This table covers 19 point defects in crystals that contain sulfur. Listed are distance to the site's neighbours and substitution energy, calculated at the PBEsol level with VASP.

```
crystal    crystal structure                             defect  mean distance to neighbours (Å)  substitution energy (eV)
InAgS2                 I-42d         Zn-doped, cell of 32 atoms                           2.3689                    -0.271
Ta4SeS                  P4mm         Te-doped, cell of 24 atoms                           2.9006                     1.344
HgS              zinc blende         Li-doped, cell of 32 atoms                           2.4123                    -1.182
PdSeS                 P2_1/c          I-doped, cell of 24 atoms                           2.7636                     0.774
Pb2TeS                  R-3m          P-doped, cell of 28 atoms                           2.9177                     1.593
CuAgS                   Pnma          P-doped, cell of 24 atoms                           2.3295                     0.515
CoSbS                  P2_13         Cl-doped, cell of 24 atoms                           2.4458                     1.022
AlAgS2                 I-42d         Cu-doped, cell of 32 atoms                           2.3346                    -0.125
CuCSN                    R3m         Ni-doped, cell of 32 atoms                           1.8248                     0.439
Cd4SeS3                 P3m1         As-doped, cell of 32 atoms                           2.5772                     2.200
KMo3S3                P6_3/m          W-doped, cell of 28 atoms                           2.6062                     0.472
K3NaS2O8               P-3m1         Cs-doped, cell of 42 atoms                           2.7792                     0.392
ZnS                   P6_3mc         Cd-doped, cell of 32 atoms                           2.4732                     0.566
Ir2SbAsS2               P2_1         Sn-doped, cell of 24 atoms                           2.5585                     0.889
Pb4Se3S                 R-3m         As-doped, cell of 32 atoms                           2.9611                     1.517
Ga2AgSbS5                  –  Ru-doped, sheet, cell of 36 atoms                           2.3958                    -0.472
SnSeS                   Imma         Cr-doped, cell of 24 atoms                           2.4211                    -0.074
ZnAg2SnS4                I-4         Ge-doped, cell of 32 atoms                           2.2538                     0.080
MnGa2S4                  I-4         Sn-doped, cell of 35 atoms                           2.5316                     1.390
```

Values of substitution energy range from -1.182 eV for Li-doped HgS to 2.200 eV for As-doped Cd4SeS3. The table shows a tendency for substitution energy to be higher where distance to the site's neighbours is larger.

The tendency does not hold for Cs-doped K3NaS2O8 and Cl-doped CoSbS. With distance to the site's neighbours values of 2.7792 Å and 2.4458 Å, the substitution energy of Cs-doped K3NaS2O8 is lower: 0.392 eV against 1.022 eV. Li-doped HgS and Ni-doped CuCSN also break the tendency. Li-doped HgS has the larger distance to the site's neighbours of the two, 2.4123 Å against 1.8248 Å, but its substitution energy of -1.182 eV is lower than the 0.439 eV of Ni-doped CuCSN.